## Density, lattice parameter a and formation energy for crystals of space group Fmm2 that contain bromine

Calculated density, lattice parameter a and formation energy of 10 crystals of space group Fmm2 that contain bromine are given below. Method: PET-OMAD-S. Program: UPET.

| crystal | density (g/cm³) | a (Å) | formation energy (eV/atom) |
|---|---|---|---|
| Zn4Cd2Hg2P4BrCl3 | 5.04 | 8.1360 | -0.41 |
| Zn4Cd2Hg2P4Br3Cl | 5.26 | 8.1443 | -0.39 |
| Na3As2PBr2 | 2.92 | 8.6010 | -0.59 |
| Ag3SBr | 6.75 | 9.1518 | -0.15 |
| Cs2Cu2Br3Cl3 | 4.44 | 10.0861 | -1.14 |
| Cs2Ag2Br3Cl3 | 4.72 | 10.5438 | -1.10 |
| Cs2TeBr3Cl3 | 4.03 | 10.6112 | -1.30 |
| Cs2Au2Br3Cl3 | 5.40 | 10.7166 | -1.05 |
| Rb2SnI3Br3 | 4.43 | 10.9061 | -1.17 |
| Cs2SnI3Br3 | 4.72 | 11.1354 | -1.23 |

Lattice parameter a ranges from 8.1360 Å for Zn4Cd2Hg2P4BrCl3 to 11.1354 Å for Cs2SnI3Br3. As a tendency, formation energy is lower in crystals whose lattice parameter a is larger.

The tendency does not hold for Ag3SBr and Zn4Cd2Hg2P4BrCl3. Although the lattice parameter a of Ag3SBr (9.1518 Å) is larger than that of Zn4Cd2Hg2P4BrCl3 (8.1360 Å), its formation energy (-0.15 eV/atom) is higher than that of Zn4Cd2Hg2P4BrCl3 (-0.41 eV/atom). Down one group, with the other element fixed, the lattice parameter a increases step by step: Cs2Cu2Br3Cl3 10.0861 Å, Cs2Ag2Br3Cl3 10.5438 Å, Cs2Au2Br3Cl3 10.7166 Å.